Calculated band gap, density and volume per atom of crystals of space group P6_3mc

All the values in the table below come from calculations, not measurements: r2SCAN+rVV10 in the unnamed code was used to work out the band gap, density and volume per atom of 14 crystals of space group P6_3mc.

```
crystal  band gap (eV)  density (g/cm³)  volume per atom (Å³)
PbBr2             2.89            5.786                  35.1
HfGeO4            5.06            3.475                  25.1
GaSe              1.44            5.027                  24.6
ZnIn2S4           0.53            4.420                  22.7
SnSiO4            3.74            2.635                  22.1
PbO               1.83            8.857                  20.9
WPI               0.00            9.056                  20.9
TiSiO4            4.59            1.900                  20.4
SiGeO4            5.06            2.444                  18.7
NiSe2             0.00            6.439                  18.6
ZrNiGe            0.00            7.833                  15.7
NbNiGe            0.00            8.671                  14.3
TaNiGe            0.00           12.169                  14.2
NiO2              1.29            5.215                   9.6
```

The 3 crystals that contain silicon have a mean band gap of 4.46 eV, while the rest have a mean of 1.19 eV. The density and the band gap tend to move in opposite directions in this table, although not without exception. Compare PbBr2 with ZnIn2S4. Although PbBr2 has the higher density of the two (5.786 g/cm³ and 4.420 g/cm³), its band gap of 2.89 eV is larger than the 0.53 eV of ZnIn2S4.